We calculated the density and mean nearest-neighbour distance of 8 crystals that contain silver with revTPSS, using VASP 6.6.1. The results are shown in the table below. The mean atomic mass is given for reference. It follows from the formula and is not something the calculations produce.

| crystal | structure | mean atomic mass (u) | density (g/cm³) | mean nearest-neighbour distance (Å) |
|---|---|---|---|---|
| Li2Mg4GaAg | P4/mmm | 36 | 3.34 | 2.8554 |
| Cs2AlAgH6 | Fm-3m | 41 | 4.65 | 2.0962 |
| LiMg2Ag | Heusler | 41 | 3.75 | 2.8638 |
| Ag6SbAsO8 | P23 | 61 | 6.78 | 2.0165 |
| Ag2O | Pn-3m | 77 | 7.18 | 2.0568 |
| Ca2Ag2SbAs | Pmm2 | 82 | 5.64 | 2.7822 |
| MgAgSb | half-Heusler | 85 | 6.18 | 2.8091 |
| InAg7 | Fm-3m | 109 | 10.51 | 2.8966 |

The mean nearest-neighbour distance spans a range from 2.0165 Å for Ag6SbAsO8 up to 2.8966 Å for InAg7. These are the smallest and largest values in the table. If we compare the density with the mean nearest-neighbour distance, no clear pattern appears. Knowing one of them here does not tell us much about the other.